## Results for crystals that contain tin: formation energy, volume per atom and density of states near the Fermi level

This entry records the formation energy, volume per atom and density of states near the Fermi level of 19 crystals that contain tin. The values came from r2SCAN calculations run in the unnamed plane-wave code.

| crystal | structure | formation energy (eV/atom) | volume per atom (Å³) | DOS within 0.2 eV of the Fermi level (states/eV per atom) |
|---|---|---|---|---|
| Ti6AlSnC2 | Fm-3m | −0.69 | 14.796 | 0.68 |
| NiCuAgSn | F-43m | 0.05 | 14.902 | 0.37 |
| TaSn2BiO6 | P4/mmm | −1.43 | 15.022 | 0.21 |
| Nb3Co3Si2GeSn | Pm | −0.23 | 15.468 | 0.77 |
| Ni3Sn2P2 | R-3m | −0.22 | 15.491 | 0.54 |
| Cu2Sn | I4/mmm | 0.13 | 15.514 | 0.26 |
| NiCu3Ag2Sn2 | R3m | 0.13 | 15.521 | 0.31 |
| Nb3Ir3Si2GeSn | Pm | −0.39 | 17.316 | 0.58 |
| Au3Pd3Sn2 | R-3m | −0.24 | 17.651 | 0.35 |
| LiAgAuSn | F-43m | −0.26 | 17.994 | 0.22 |
| Au7Sn | Fm-3m | 0.01 | 18.184 | 0.28 |
| LiScAuSn | F-43m | −0.55 | 18.488 | 0.50 |
| AuPdSn2 | P-3m1 | −0.33 | 21.303 | 0.32 |
| SiSnAs2 | I-42d | 0.10 | 24.330 | 0.09 |
| CaGeSnPb5O2 | Amm2 | −0.56 | 24.893 | 0.19 |
| Ge3Sn | P3m1 | 0.07 | 25.819 | 0.05 |
| SiGe5Sn4 | Imm2 | 0.08 | 27.258 | 0.05 |
| GeSn | Imm2 | 0.07 | 28.870 | 0.07 |
| SiSnPb8 | Cm | 0.22 | 38.695 | 0.21 |

The table showed a tendency for the volume per atom to be smaller in crystals whose density of states near the Fermi level was higher. One case ran the other way: LiScAuSn, with the higher density of states near the Fermi level (0.50 states/eV per atom against 0.21 states/eV per atom for TaSn2BiO6), had a volume per atom of 18.488 Å³, larger than the 15.022 Å³ of TaSn2BiO6.